**Calculated band gaps: crystals that contain hydrogen**

The table below collects the band gaps for 15 crystals that contain hydrogen, computed with HSE06@PBE in GPAW. One thing to keep in mind is that the structures were relaxed beforehand with a different method, PBE. Mean atomic mass is different: there is no calculation behind it, just the chemical formula.

```
crystal    structure  band gap (eV)  mean atomic mass (u)
Ag2HBr        P4/nmm           1.95                 74.16
BaHBr         P4/nmm           4.22                 72.75
Cs2HF           R-3m           4.20                 71.46
BaH2           P-62m           4.16                 46.45
CsAsH2O4      P2_1/m           5.69                 34.23
CsNaH2O2          Pm           4.11                 31.65
Li2PtH4       I4/mmm           2.93                 30.43
BaReH9      P6_3/mmc           4.96                 30.24
GaHO2           Pa-3           3.91                 25.68
ZnSnH6          Imma           0.86                 23.77
RbPH2O4       P2_1/m           6.77                 22.81
Na2HCl        P4/mbm           3.74                 20.61
MgAs2H4O8        P-1           5.41                 20.41
KHF2          I4/mcm           9.11                 19.53
ZnGeH6          Imma           0.84                 18.01
```

There is no obvious connection in this table between the band gap of a crystal and its mean atomic mass. If we look down the band gap column, KHF2 has the largest band gap, 9.11 eV, while ZnGeH6 has the smallest band gap, 0.84 eV. A pair worth pointing out is Cs2HF and BaH2, whose band gap is nearly equal at 4.20 eV and 4.16 eV while their mean atomic mass clearly isn't, at 71.46 u and 46.45 u. Whether all of these crystals can be made is not something these calculations show, and some are known only on paper.